**Results for crystals that contain selenium: density of states near the Fermi level and net spin moment per atom**

For 10 crystals that contain selenium, the density of states near the Fermi level and net spin moment per atom come from calculations with LDA in PySCF. The table collects them. The structures used here were relaxed with rev-vdW-DF2 before these calculations were made. The formula alone gives the mean atomic mass. No calculation was needed for it.

```
crystal,DOS within 0.2 eV of the Fermi level (states/eV per atom),net moment per atom (μB),mean atomic mass (u)
HfVSnSe6 (P3m1),0.36,0.124,91.33
FeWSeS3 (P3m1),0.47,0.300,69.14
ReSnSe2S2 (P3m1),0.48,0.137,87.83
VReSe4 (P-6m2),0.87,0.107,92.17
ReMoSeS3 (P3m1),0.62,0.000,76.22
FeNiSe2 (P-4m2),0.85,0.414,68.12
Zn2CrSe4 (P-42m),0.38,0.286,71.23
Re2Te3Se (P3m1),1.04,0.000,139.03
MnFeSe2 (P-4m2),0.70,0.875,67.18
ReWSe4 (P-6m2),0.61,0.000,114.32
```

As a tendency, the mean atomic mass is lower in crystals whose net spin moment per atom is larger. HfVSnSe6 and ReMoSeS3 break the tendency. With 0.124 μB, HfVSnSe6 has a larger net spin moment per atom than ReMoSeS3, which has 0.000 μB. Yet the mean atomic mass of HfVSnSe6, 91.33 u, is higher than that of ReMoSeS3, 76.22 u. The mean net spin moment per atom is 0.530 μB for the 3 crystals that contain iron, and 0.093 μB for the others.